Listed below are the calculated c-axis Drude plasma energy and volume per atom of 6 crystals that contain iridium. The calculations were done with PBE in VASP 6.6.1.

| crystal | structure | c-axis Drude plasma energy (eV) | volume per atom (Å³) |
|---|---|---|---|
| IrTe2 | CdI2 type | 3.648 | 25.355 |
| IrSe2 | rutile | 3.512 | 21.278 |
| IrS2 | rutile | 3.667 | 17.903 |
| Al3NiIrRu | P4mm | 3.929 | 13.147 |
| CoIr | P-3m1 | 5.330 | 13.021 |
| Al2CoIr | P4/mmm | 3.717 | 12.713 |

Of all entries, IrTe2 shows the largest volume per atom, at 25.355 Å³, while Al2CoIr shows the smallest volume per atom, at 12.713 Å³. In most cases, a larger volume per atom goes together with a lower c-axis Drude plasma energy. A comparison of IrTe2 with IrSe2 runs against this tendency: IrTe2 has a larger volume per atom (25.355 Å³ against 21.278 Å³), and yet its c-axis Drude plasma energy, 3.648 eV, is higher than the 3.512 eV of IrSe2. Al3NiIrRu and CoIr have nearly the same volume per atom (13.147 Å³ and 13.021 Å³), but their c-axis Drude plasma energy differs clearly: 3.929 eV for Al3NiIrRu and 5.330 eV for CoIr.

With PBE, volumes tend to come out slightly larger than measured, which makes the densities slightly too low.